The values in this table were calculated, not taken from elsewhere: elastic constant C11, lattice parameter a and Young's modulus for 11 crystals of space group P3m1, from PBE+D4 runs in CP2K.

\begin{tabular}{lrrr}
\hline
crystal & C11 (GPa) & a (Å) & Young's modulus (GPa) \\
\hline
InBPN & 244.9 & 3.348 & 190 \\
GaInN2 & 240.2 & 3.377 & 179 \\
AlBBiAs & 147.3 & 3.916 & 119 \\
Al2GaAs3 & 135.7 & 4.014 & 105 \\
Al2InAs3 & 118.7 & 4.114 & 89 \\
Al2SbAs & 109.9 & 4.172 & 85 \\
In3SbP2 & 90.9 & 4.324 & 64 \\
AlIn2Sb2P & 88.5 & 4.388 & 63 \\
Zn3HgSe2S2 & 94.1 & 3.997 & 63 \\
Al4TeSe2S & 93.4 & 3.778 & 49 \\
In4TeSe2S & 61.6 & 4.078 & 38 \\
\hline
\end{tabular}

- Crystals with a higher elastic constant C11 mostly had a smaller lattice parameter a.
- One exception was Al2GaAs3: its elastic constant C11 was higher than that of Al4TeSe2S (135.7 GPa against 93.4 GPa), yet its lattice parameter a was larger (4.014 Å against 3.778 Å).
- I split the table into the 3 crystals that contain antimony and the remainder. The mean lattice parameter a was 4.295 Å for the first group and 3.828 Å for the second.